Formation energies of crystals that contain chromium

For 16 crystals that contain chromium I calculated the formation energies with PBE, running the calculations in VASP 6.6.1. The table lists the results. Unlike the other columns, the mean atomic mass needs no calculation beyond the formula.

```
crystal              formation energy (eV/atom)  mean atomic mass (u)
Sm2Cr3Sn4 (Cmce)                         -0.170                103.51
Mg3Cr6CdPt5 (R3m)                         0.081                 98.18
Ta2VCrNi2 (Amm2)                         -0.209                 97.04
Cr6Al8In8Ir7 (Fmm2)                      -0.151                 96.27
Ho3MnCrSe7 (P6_3)                        -1.520                 96.21
SmHoCr8Si2 (P6/mmm)                       0.038                 65.62
Sc4Cr6RuGe6 (I4mm)                       -0.303                 60.51
YCr6Al2Ga4 (Immm)                        -0.108                 56.44
NbCr2RuN2 (P4mm)                         -0.232                 54.33
CrW3O12 (R-3)                            -1.881                 49.72
LaCr4Al8 (I4/mmm)                        -0.183                 43.29
V3CrSi3 (C2/m)                           -0.323                 41.30
Cr5Si3B (P6_3/mcm)                       -0.333                 39.45
Rb2KCr2AgO8 (P-3m1)                      -1.800                 39.28
CrSi2 (I4/mmm)                           -0.370                 36.06
CrMoO6 (Cmmm)                            -1.569                 30.49
```

I see a tendency for crystals with a higher mean atomic mass to have a higher formation energy too, with some exceptions. Compare Ho3MnCrSe7 with LaCr4Al8. With 96.21 u against 43.29 u, Ho3MnCrSe7 has a higher mean atomic mass, yet its formation energy of -1.520 eV/atom is lower than the -0.183 eV/atom of LaCr4Al8. Ta2VCrNi2 and YCr6Al2Ga4 also go against the tendency. Ta2VCrNi2 has the higher mean atomic mass (97.04 u against 56.44 u), yet its formation energy of -0.209 eV/atom is lower than that of YCr6Al2Ga4, which is -0.108 eV/atom. The mean formation energy comes to -1.750 eV/atom over the 3 crystals that contain oxygen, and to -0.291 eV/atom over all others.